Using GPAW, the mean nearest-neighbour distance and density of states near the Fermi level of the 10 crystals of space group Cmmm collected in this table were computed with LDA. The column of mean atomic masses is derived from the formulas rather than computed.

| crystal | mean nearest-neighbour distance (Å) | mean atomic mass (u) | DOS within 0.2 eV of the Fermi level (states/eV per atom) |
|---|---|---|---|
| RuW | 2.602 | 142 | 0.5 |
| TaW3 | 2.705 | 183 | 0.4 |
| MnMo | 2.520 | 75 | 1.1 |
| VAl | 2.607 | 39 | 0.6 |
| TaMo | 2.715 | 138 | 0.6 |
| VMo | 2.580 | 73 | 0.8 |
| VCoTe4 | 2.506 | 103 | 1.0 |
| TaGa | 2.720 | 125 | 0.4 |
| Ag3Pd | 2.788 | 108 | 0.3 |
| NbMo | 2.732 | 94 | 0.6 |

In most cases, a higher density of states near the Fermi level goes together with a smaller mean nearest-neighbour distance. An exception is NbMo: its density of states near the Fermi level (0.6 states/eV per atom) is higher than that of TaW3 (0.4 states/eV per atom), yet its mean nearest-neighbour distance, 2.732 Å, is larger than that of TaW3 (2.705 Å). With 1.1 states/eV per atom, MnMo shows the highest density of states near the Fermi level in the table, while the lowest density of states near the Fermi level, 0.3 states/eV per atom, belongs to Ag3Pd.